# Table of effective hole mass, volume per atom and effective electron mass, crystals of space group Pm

This entry records calculated effective hole mass, volume per atom and effective electron mass for 10 crystals of space group Pm. All values were obtained with LDA as implemented in SIESTA.

```
crystal      hole mass (mₑ)  volume per atom (Å³)  electron mass (mₑ)
MgCdSn2O4              1.17                  16.0                 0.4
Mg2ZnCdS2O2            0.58                  16.5                 0.2
Zn4SeS3                0.40                  19.3                 0.2
Zr2HfTiO8              2.40                  19.4                 1.0
AlGa2BAs4              0.16                  20.0                 0.2
AlGaSbP                0.15                  24.0                 0.1
Cd4SeS3                0.28                  24.4                 0.1
Al8Te3Se3S2            0.39                  25.4                 0.6
Ga2In6Se5S3            0.15                  26.4                 0.1
Zn5HgTe6               0.16                  29.0                 0.1
```

The effective hole mass and the volume per atom tend to move in opposite directions: where the effective hole mass is larger, the volume per atom is mostly smaller. The tendency does not hold for Al8Te3Se3S2 and AlGa2BAs4. Although the effective hole mass of Al8Te3Se3S2 is larger (0.39 mₑ, compared with 0.16 mₑ), its volume per atom of 25.4 Å³ is larger than the 20.0 Å³ of AlGa2BAs4. Of the crystals in the table, 3 contain oxygen. Their mean volume per atom is 17.3 Å³, while that of the other crystals is 24.1 Å³. The largest volume per atom in the table belongs to Zn5HgTe6, at 29.0 Å³. The smallest belongs to MgCdSn2O4, at 16.0 Å³.